### Films with (110) faces: work function and density of states near the Fermi level

The table lists the work function and density of states near the Fermi level of 15 films with (110) faces, calculated with r2SCAN+rVV10 in VASP. Structural relaxation preceded these calculations and was carried out with PBE.

```
crystal        crystal structure                    film  work function (eV)  DOS within 0.2 eV of the Fermi level (states/eV per atom)
CaGa2C2(110)                P2/m                  10.2 Å                 3.5                                                      0.218
W2Mo(110)                   C2/m                   9.0 Å                 4.1                                                      0.709
LaPtGe(110)               I4_1md                   6.1 Å                 3.6                                                      0.640
Li2AgSn(110)               F-43m                   9.3 Å                 4.3                                                      0.388
TaNb3(110)                 Fm-3m                   9.4 Å                 4.8                                                      1.288
LiMg2Ag(110)             Heusler                   7.1 Å                 3.9                                                      0.502
BaSi2(110)              I4_1/amd                   8.3 Å                 3.2                                                      0.494
ScAg(110)              CsCl type                  12.2 Å                 3.8                                                      0.900
TiZnNiCu(110)               P4mm                   6.5 Å                 4.4                                                      0.692
Mo(110)                      bcc                  17.9 Å                 4.7                                                      0.710
TiTaNbC3(110)               I4mm                   8.9 Å                 3.8                                                      0.244
TiNbSi4(110)                F222                   4.2 Å                 4.1                                                      0.683
Fe3Co(110)                 Fm-3m                   4.0 Å                 4.7                                                      0.773
HfCoSi(110)                    –  8 Å, Co at the surface                 3.8                                                      0.667
Hf2Ta3C5(110)             I4/mmm                   9.1 Å                 3.6                                                      0.225
```

The work function and the density of states near the Fermi level generally rise together across the table. The tendency does not hold for Li2AgSn(110) and ScAg(110). Although Li2AgSn(110) has the larger work function, 4.3 eV compared with 3.8 eV, its density of states near the Fermi level of 0.388 states/eV per atom is lower than the 0.900 states/eV per atom of ScAg(110). Crystals that contain carbon, 3 in number, average a work function of 3.6 eV. The rest average 4.1 eV.